### Table of surface energy, electron affinity, band gap and ionisation energy for films that contain gallium

VASP was used to calculate the surface energy, electron affinity, band gap and ionisation energy of 14 films that contain gallium with PBE, and the results were entered in the table.

\begin{tabular}{lrrrrrr}
\hline
crystal & crystal structure & film & surface energy (J/m²) & electron affinity (eV) & band gap (eV) & ionisation energy (eV) \\
\hline
Li3Al2GaO6(10-10) & P31m & 13.9 Å & 0.972 & 4.1 & 1.8 & 5.852 \\
Sc3GaN4(100) & I4/mmm & 4.5 Å & 0.926 & 2.5 & 1.3 & 3.761 \\
AlGa3SbAs3(11-20) & P3m1 & 8.3 Å & 0.438 & 3.9 & 1.1 & 5.052 \\
Al2Ga2AsN3(010) & Cm & 8.4 Å & 0.432 & 3.9 & 0.9 & 4.857 \\
Ga2In3As5(010) & Cm & 8.5 Å & 0.453 & 4.0 & 0.9 & 4.924 \\
Al2GaP2N(100) & I-4m2 & 7.3 Å & 0.760 & 4.1 & 0.8 & 4.981 \\
Al2Ga3SbAs4(010) & Imm2 & 8.3 Å & 0.561 & 4.0 & 0.8 & 4.813 \\
GaInAs2(010) & Cm & 10.5 Å & 0.474 & 4.2 & 0.7 & 4.877 \\
Ga2CS(11-20) & R3m & 8.8 Å & 0.943 & 4.3 & 0.7 & 4.970 \\
Ga2SiTe(11-20) & P3m1 & 6.2 Å & 0.477 & 4.4 & 0.6 & 4.985 \\
Al2Ga2InAs2P3(010) & Cm & 6.0 Å & 0.712 & 4.8 & 0.5 & 5.337 \\
Ga3SbAs2(010) & Imm2 & 18.8 Å & 0.564 & 4.2 & 0.3 & 4.565 \\
GaN(001) & rock salt & 8.5 Å & 0.835 & 4.4 & 0.2 & 4.684 \\
GaInAsN(11-20) & R3m & 7.4 Å & -0.099 & 4.4 & 0.2 & 4.591 \\
\hline
\end{tabular}

The table showed a tendency for crystals of larger electron affinity to have a smaller band gap. Not every crystal followed this tendency. Li3Al2GaO6(10-10), with an electron affinity of 4.1 eV, had a larger electron affinity than Al2Ga2AsN3(010) (3.9 eV), yet its band gap of 1.8 eV was larger than the 0.9 eV of Al2Ga2AsN3(010).